This section collects the maximum atomic spin moment, mean nearest-neighbour distance and degree of spin polarisation near the Fermi level of 16 crystals that contain manganese. Every value was obtained from AM05 calculations carried out in VASP.

```
crystal                max. spin moment of an atom (μB)  mean nearest-neighbour distance (Å)  degree of spin polarisation (%)
Mn2CoRuGe2 (P-6m2)                                 2.54                                 2.43                                2
MnGaCo2 (Heusler)                                  2.67                                 2.44                               74
MnAlNiSn (F-43m)                                   3.21                                 2.69                               65
MnNi2Sb (Heusler)                                  3.47                                 2.58                               11
MnFeAgGe (F-43m)                                   3.23                                 2.60                               14
MnAg2N2 (P-3m1)                                    2.45                                 2.16                               36
Sc3Mn3Sn2 (P-6m2)                                  3.05                                 2.89                               33
MnBi (NiAs type)                                   3.38                                 2.81                                0
Mn2ZnNi (P4/mmm)                                   3.13                                 2.52                               47
MnCoNiPt (Pmmm)                                    2.83                                 2.54                               31
MnCo2Ge (Heusler)                                  2.98                                 2.45                               93
MnAgPtGe (F-43m)                                   3.75                                 2.70                                2
MnCoNi2 (F-43m)                                    2.92                                 2.42                               43
NbMnP2 (P-3m1)                                     1.72                                 2.35                                3
MnPt3 (Cu3Au type)                                 3.66                                 2.73                               30
MnNiSb (half-Heusler)                              3.58                                 2.52                               93
```

Sorting the crystals by mean nearest-neighbour distance reveals a general tendency for the maximum atomic spin moment to be larger where the mean nearest-neighbour distance is larger. The trend does not hold for every pair. For Sc3Mn3Sn2 the mean nearest-neighbour distance is 2.89 Å, larger than the 2.52 Å of MnNiSb, but the maximum atomic spin moment of Sc3Mn3Sn2 is 3.05 μB, which is smaller than the 3.58 μB found for MnNiSb. Of the crystals listed, Sc3Mn3Sn2 has the largest mean nearest-neighbour distance (2.89 Å), while the smallest mean nearest-neighbour distance belongs to MnAg2N2 (2.16 Å).